The elastic constant C12, density of states near the Fermi level, elastic constant C44 and Young's modulus of crystals that contain tantalum

Calculations with AM05 in SIESTA yield the elastic constant C12, density of states near the Fermi level, elastic constant C44 and Young's modulus for 7 crystals that contain tantalum. These values make up the table.

| crystal | structure | C12 (GPa) | DOS within 0.2 eV of the Fermi level (states/eV per atom) | C44 (GPa) | Young's modulus (GPa) |
|---|---|---|---|---|---|
| TaN | WC type | 220.05 | 0.035 | 255.53 | 626 |
| Ta3MoC4 | Pm-3m | 131.12 | 0.391 | 176.77 | 561 |
| TaNbC2 | P4/mmm | 258.14 | 0.325 | 172.83 | 528 |
| TaMoC2 | P4/mmm | 307.87 | 0.444 | 161.36 | 524 |
| TaB | rock salt | 88.18 | 0.181 | 130.98 | 437 |
| TaNiSi | half-Heusler | 153.59 | 0.720 | 82.42 | 217 |
| TaGe | rock salt | 44.45 | 0.611 | 27.40 | 173 |

Of all crystals in the table, TaNiSi has the highest density of states near the Fermi level, at 0.720 states/eV per atom. The lowest density of states near the Fermi level belongs to TaN, at 0.035 states/eV per atom. Crystals with a higher Young's modulus tend to have a lower density of states near the Fermi level. Compare Ta3MoC4 with TaB. The Young's modulus is 561 GPa for Ta3MoC4 and 437 GPa for TaB. The density of states near the Fermi level, however, is 0.391 states/eV per atom for Ta3MoC4 and 0.181 states/eV per atom for TaB, so it is higher for Ta3MoC4.